Calculated density, volume per atom and band gap: crystals that contain cadmium

The table lists density, volume per atom and band gap for 8 crystals that contain cadmium. All values were calculated with RPBE in Quantum ESPRESSO 7.5.

| crystal | structure | density (g/cm³) | volume per atom (Å³) | band gap (eV) |
|---|---|---|---|---|
| Cd2BiCl | P-6m2 | 5.5 | 35.4 | 0.00 |
| CdSe | wurtzite | 5.1 | 31.1 | 0.59 |
| MgCd2SeS2 | P3m1 | 4.0 | 27.3 | 1.46 |
| ZnCd2SeS2 | P3m1 | 4.6 | 26.2 | 1.07 |
| CdPtPb | P-43m | 11.2 | 25.4 | 0.00 |
| In2CdO4 | spinel | 6.5 | 14.8 | 0.97 |
| CdO | rock salt | 7.6 | 14.1 | 0.00 |
| CdAl2O4 | spinel | 4.9 | 11.1 | 2.69 |

In most pairs of crystals, the one with the higher density has the smaller band gap. The tendency fails for In2CdO4 and Cd2BiCl. The density is 6.5 g/cm³ for In2CdO4 and 5.5 g/cm³ for Cd2BiCl. The band gap is 0.97 eV for In2CdO4 and 0.00 eV for Cd2BiCl, so that of In2CdO4 is larger.